**Crystals that contain yttrium: band gaps**

For 7 crystals that contain yttrium, we worked out the band gaps. The method was PBE, and the program was FLEUR MaX-R8.1. The table shows the values. The crystal structures were relaxed with r2SCAN before these calculations. Unlike the other columns, the mean atomic mass is not calculated. It is taken from the formula.

| crystal | structure | mean atomic mass (u) | band gap (eV) |
|---|---|---|---|
| YTiO3 | cubic perovskite | 36.95 | 0.00 |
| YAl3InN5 | Imm2 | 35.47 | 1.45 |
| YSc2In2N5 | Cmcm | 47.85 | 0.93 |
| LiYGe | P6_3mc | 56.16 | 0.00 |
| Y2O3 | P2_1/m | 45.16 | 2.84 |
| YScGa2N4 | P4mm | 41.17 | 0.53 |
| YScB4 | Pmmm | 29.52 | 0.00 |

We see no clear link between the mean atomic mass and the band gap here.